In the table that follows, 15 films with (100) faces are listed together with their minimum direct gap, electron affinity and ionisation energy. These values were not measured but calculated, with PBE in GPAW 26.7.0. The calculations started from structures that had already been relaxed with PBEsol.

```json
[
  {"crystal": "CsScF4(100)", "crystal structure": "I-4m2", "film": "4.1 Å", "minimum direct gap (eV)": 6.1, "electron affinity (eV)": 1.70, "ionisation energy (eV)": 7.75},
  {"crystal": "HfO2(100)", "crystal structure": "–", "film": "7 Å, O at the surface", "minimum direct gap (eV)": 3.8, "electron affinity (eV)": 2.02, "ionisation energy (eV)": 5.71},
  {"crystal": "MgSiN2(100)", "crystal structure": "Pna2_1", "film": "13.2 Å", "minimum direct gap (eV)": 2.4, "electron affinity (eV)": 2.50, "ionisation energy (eV)": 4.80},
  {"crystal": "LiZnPS4(100)", "crystal structure": "I-4", "film": "8.6 Å", "minimum direct gap (eV)": 2.8, "electron affinity (eV)": 3.33, "ionisation energy (eV)": 6.04},
  {"crystal": "GaAlN2(100)", "crystal structure": "Pmn2_1", "film": "9.4 Å", "minimum direct gap (eV)": 2.5, "electron affinity (eV)": 3.38, "ionisation energy (eV)": 5.87},
  {"crystal": "ZrTiO4(100)", "crystal structure": "Pmn2_1", "film": "5.8 Å", "minimum direct gap (eV)": 4.0, "electron affinity (eV)": 3.52, "ionisation energy (eV)": 7.52},
  {"crystal": "AlGaO3(100)", "crystal structure": "–", "film": "12 Å, Al at the surface", "minimum direct gap (eV)": 3.2, "electron affinity (eV)": 3.57, "ionisation energy (eV)": 6.80},
  {"crystal": "GaAlP2(100)", "crystal structure": "Pmn2_1", "film": "3.8 Å", "minimum direct gap (eV)": 2.3, "electron affinity (eV)": 3.62, "ionisation energy (eV)": 5.75},
  {"crystal": "GaIn2P3(100)", "crystal structure": "I-4m2", "film": "4.0 Å", "minimum direct gap (eV)": 1.6, "electron affinity (eV)": 3.63, "ionisation energy (eV)": 5.25},
  {"crystal": "GaInP2(100)", "crystal structure": "Pmn2_1", "film": "4.0 Å", "minimum direct gap (eV)": 2.0, "electron affinity (eV)": 3.68, "ionisation energy (eV)": 5.70},
  {"crystal": "Al2Ga2SbP2Cl3(100)", "crystal structure": "–", "film": "10 Å, Sb at the surface", "minimum direct gap (eV)": 1.4, "electron affinity (eV)": 3.70, "ionisation energy (eV)": 5.05},
  {"crystal": "Mg2HgTe2Se(100)", "crystal structure": "Imm2", "film": "9.0 Å", "minimum direct gap (eV)": 1.6, "electron affinity (eV)": 3.90, "ionisation energy (eV)": 5.46},
  {"crystal": "Al2GaAs2P(100)", "crystal structure": "Imm2", "film": "9.9 Å", "minimum direct gap (eV)": 1.3, "electron affinity (eV)": 4.49, "ionisation energy (eV)": 5.27},
  {"crystal": "Hg3SeS2(100)", "crystal structure": "I-4m2", "film": "8.4 Å", "minimum direct gap (eV)": 0.7, "electron affinity (eV)": 4.69, "ionisation energy (eV)": 5.39},
  {"crystal": "GeO2(100)", "crystal structure": "P4_12_12", "film": "7.4 Å", "minimum direct gap (eV)": 2.7, "electron affinity (eV)": 4.77, "ionisation energy (eV)": 7.51}
]
```

Where the minimum direct gap was larger, the electron affinity was mostly smaller. This did not hold for GeO2(100) and GaIn2P3(100). The minimum direct gap of GeO2(100) was larger (2.7 eV against 1.6 eV), while its electron affinity was larger (4.77 eV against 3.63 eV).